## Results for point defects in crystals that contain hydrogen: defect formation energy, outward shift of the neighbours and maximum shift of a host atom

For 16 point defects in crystals that contain hydrogen, the defect formation energy, outward shift of the neighbours and maximum shift of a host atom were calculated with PET-OMat-S, using UPET. The values are collected below.

```
crystal,crystal structure,defect,defect formation energy (eV),mean outward shift of neighbours (Å),max. shift of a host atom (Å)
CaMg3H8,Immm,"Mg vacancy (site 2 of 2), cell of 23 atoms",2.9,-0.15,0.8
ZrTiH2,Pmmm,"Zr vacancy, cell of 31 atoms",2.2,-0.15,0.3
AlSnHN2,P-6m2,"Al-on-Sn antisite, cell of 30 atoms",-1.0,-0.11,0.1
RbKH2,R-3m,"K-on-Rb antisite, cell of 28 atoms",-0.1,-0.07,0.1
LiAlH4,I4_1/a,"Al-on-Li antisite, cell of 60 atoms",2.9,-0.05,0.1
TiH2,fluorite,"Ti vacancy, cell of 47 atoms",0.6,-0.05,0.1
HC2N3,Cmc2_1,"H vacancy, cell of 47 atoms",1.8,-0.02,0.2
LuH2,fluorite,"H vacancy, cell of 23 atoms",0.2,-0.01,0.0
LiMgH3,R3c,"Li-on-Mg antisite, cell of 70 atoms",0.6,0.03,0.2
LiH2N,I-4,"H vacancy (site 2 of 2), cell of 31 atoms",2.5,0.03,1.1
KNaH2S2,Pm,"H vacancy (site 2 of 2), cell of 35 atoms",1.2,0.05,0.8
CaCdH4O4,–,"H vacancy (site 1 of 2), sheet, cell of 19 atoms",3.1,0.07,0.1
LaGdH6,R-3m,"La-on-Gd antisite, cell of 32 atoms",-0.1,0.08,0.1
CsH,CsCl type,"H vacancy, cell of 31 atoms",0.7,0.11,0.1
NaH,I4/mmm,"Na vacancy, +0.5% biaxial strain in the (001) plane, cell of 31 atoms",1.3,0.17,0.2
PbHBrO,Pnma,"Pb-on-Br antisite, cell of 32 atoms",4.1,0.19,0.2
```

Sorted by outward shift of the neighbours, the crystals show no clear pattern in their defect formation energies.

All defects here are neutral. Their energies refer to atoms exchanged with the pure elements.